We calculated the band gaps of 9 crystals that contain yttrium with PBE in PySCF. The results are collected in the table below. All structures had first been relaxed with PBEsol. The properties were then calculated with another method. Unlike the other columns, the mean atomic mass is fixed by the formula and needs no calculation.

```
crystal,mean atomic mass (u),band gap (eV)
YScAlN3 (P3m1),34,0.30
LuYAl2O6 (Fm-3m),41,3.00
Y2O3 (P-3m1),45,4.22
YScInN3 (P-3m1),48,1.15
Y3AlIn4N8 (C222),54,0.90
YZn (CsCl type),77,0.00
YAs (rock salt),82,0.00
YSn3 (Cu3Au type),111,0.00
YAuSb2 (P4/nmm),132,0.00
```

As a rule of thumb for this table, the larger the band gap, the lower the mean atomic mass. Not every pair of crystals follows it. Y2O3 and YScAlN3 do not follow this tendency. Y2O3 has the larger band gap (4.22 eV against 0.30 eV), but its mean atomic mass is higher (45 u against 34 u).